Data on minimum direct gaps for crystals that contain selenium

Calculations with PBEsol in VASP 6.6.1 supplied the minimum direct gaps shown here for 9 crystals that contain selenium. Prior to these calculations, PBE+D3(BJ) was used to relax the structures. Only the formula is needed for the mean atomic mass, so it is not a result of the calculations.

<table>
<tr><th>crystal</th><th>structure</th><th>minimum direct gap (eV)</th><th>mean atomic mass (u)</th></tr>
<tr><td>MoSeS</td><td>P6_3mc</td><td>1.595</td><td>69.0</td></tr>
<tr><td>W2Mo2Se5S3</td><td>P3m1</td><td>1.123</td><td>87.6</td></tr>
<tr><td>W3MoSe4S4</td><td>P3m1</td><td>1.026</td><td>91.0</td></tr>
<tr><td>SnSeS</td><td>P2/m</td><td>0.860</td><td>76.6</td></tr>
<tr><td>SnSeS</td><td>P3m1</td><td>0.819</td><td>76.6</td></tr>
<tr><td>GaSe</td><td>P-6m2</td><td>0.659</td><td>74.3</td></tr>
<tr><td>Sn3Se4S2</td><td>Cm</td><td>0.618</td><td>81.8</td></tr>
<tr><td>HfSeS</td><td>P2/m</td><td>0.576</td><td>96.5</td></tr>
<tr><td>TiSn3Se4S4</td><td>P3m1</td><td>0.321</td><td>70.7</td></tr>
</table>

Here, mean atomic mass and minimum direct gap show no consistent connection.